For 10 crystals of space group C2/m we have calculated the band gaps with RPBE, and the runs were done in GPAW. The results are tabulated below. These runs used structures relaxed previously with PBE. The column of mean atomic mass comes from the chemical formula, not from the calculations.

| crystal | mean atomic mass (u) | band gap (eV) |
|---|---|---|
| Zr2HfTiS8 | 55.44 | 0.22 |
| Li2TaNbO6 | 38.37 | 3.71 |
| ZnAl4CdO8 | 29.55 | 2.51 |
| Zr2HfWS8 | 66.77 | 0.00 |
| Lu2Si2O7 | 47.10 | 5.02 |
| MnSb4 | 108.40 | 0.00 |
| Pt6SiGe3 | 141.65 | 0.00 |
| Co2Cu | 60.47 | 0.00 |
| ScAlN2 | 24.99 | 0.86 |
| YAl3O6 | 26.58 | 4.59 |

Mean atomic mass and band gap broadly run against each other here: a higher mean atomic mass usually comes with a smaller band gap. Compare Lu2Si2O7 and ScAlN2. Although Lu2Si2O7 has the higher mean atomic mass (47.10 u, with 24.99 u for ScAlN2), its band gap is larger, at 5.02 eV against 0.86 eV. Of the crystals listed, 4 contain oxygen. Their mean band gap is 3.96 eV, whilst the others come to 0.18 eV.